The table below lists the minimum optical phonon frequency, density of states near the Fermi level and Fermi velocity of 10 crystals that contain zirconium, all calculated with PBEsol in GPAW 26.7.0.

| crystal | structure | min. optical phonon at Γ (cm⁻¹) | DOS within 0.2 eV of the Fermi level (states/eV per atom) | mean Fermi velocity (×10⁵ m/s) |
|---|---|---|---|---|
| SrZrBi2 | R-3m | 86 | 0.269 | 5.686 |
| ZrTiIrMo | F-43m | 163 | 0.836 | 3.627 |
| ZrHfSiB | P4/mmm | 109 | 0.390 | 6.714 |
| ZrCd2 | I4/mmm | 94 | 0.632 | 5.456 |
| LuZrHf2 | P-6m2 | 54 | 0.874 | 2.777 |
| ZrHfCN | P4/mmm | 188 | 0.234 | 8.537 |
| ZrHfZn | I4mm | 135 | 0.924 | 3.429 |
| Zr3Ag | Cu3Au type | 106 | 1.303 | 2.845 |
| ZrRuSb | half-Heusler | 162 | 1.373 | 2.759 |
| Zr2ZnPd | P4/mmm | 89 | 0.821 | 3.499 |

I don't see any clear relation between Fermi velocity and minimum optical phonon frequency in this table. Of all the crystals here, LuZrHf2 has the lowest minimum optical phonon frequency, 54 cm⁻¹, and ZrHfCN the highest, 188 cm⁻¹. Look at LuZrHf2 and ZrRuSb: Fermi velocity of 2.777 ×10⁵ m/s and 2.759 ×10⁵ m/s, nearly equal, minimum optical phonon frequency of 54 cm⁻¹ and 162 cm⁻¹, clearly not.